The entries in the table are the minimum optical phonon frequency, volume per atom, formation energy and maximum zone-centre phonon frequency without LO shift of 12 crystals of space group P3m1, computed with PBEsol in the unnamed plane-wave code.

| crystal | min. optical phonon at Γ (cm⁻¹) | volume per atom (Å³) | formation energy (eV/atom) | max. phonon at Γ, no LO shift (cm⁻¹) |
|---|---|---|---|---|
| Cu2IF | -112 | 18.490 | -0.4412 | 371 |
| GaAs2N3 | -26 | 15.642 | 0.3566 | 799 |
| Ge9Sn4C3 | 24 | 20.952 | 0.4922 | 610 |
| Al2GaB3Sb6 | 30 | 23.035 | 0.3135 | 553 |
| InAuPd2 | 49 | 16.835 | -0.0631 | 212 |
| InCuPd2 | 70 | 15.485 | -0.0132 | 235 |
| TiTa3N2 | 72 | 12.905 | -1.0966 | 601 |
| Ta3VC2 | 74 | 12.915 | -0.5954 | 679 |
| TaWSi | 83 | 16.241 | 0.1815 | 416 |
| Hf2VCN2 | 102 | 10.675 | -1.3701 | 647 |
| ZrHfCN | 162 | 12.072 | -1.3044 | 699 |
| TaSiN2 | 189 | 10.860 | -0.8345 | 940 |

If the crystals are compared in pairs, the one with the higher formation energy mostly has the larger volume per atom too. The trend does not hold for GaAs2N3 and Cu2IF. With 0.3566 eV/atom, GaAs2N3 has the higher formation energy (against -0.4412 eV/atom for Cu2IF), but its volume per atom is smaller: 15.642 Å³ against 18.490 Å³. Among the entries, 5 crystals contain nitrogen. Their volume per atom averages 12.431 Å³, while the others average 17.708 Å³. The largest volume per atom in the table belongs to Al2GaB3Sb6 (23.035 Å³), the smallest to Hf2VCN2 (10.675 Å³).

The phonon frequencies are collected in the table. Following common practice, an imaginary frequency is written with a negative sign, and its presence means that this form of the structure is not stable.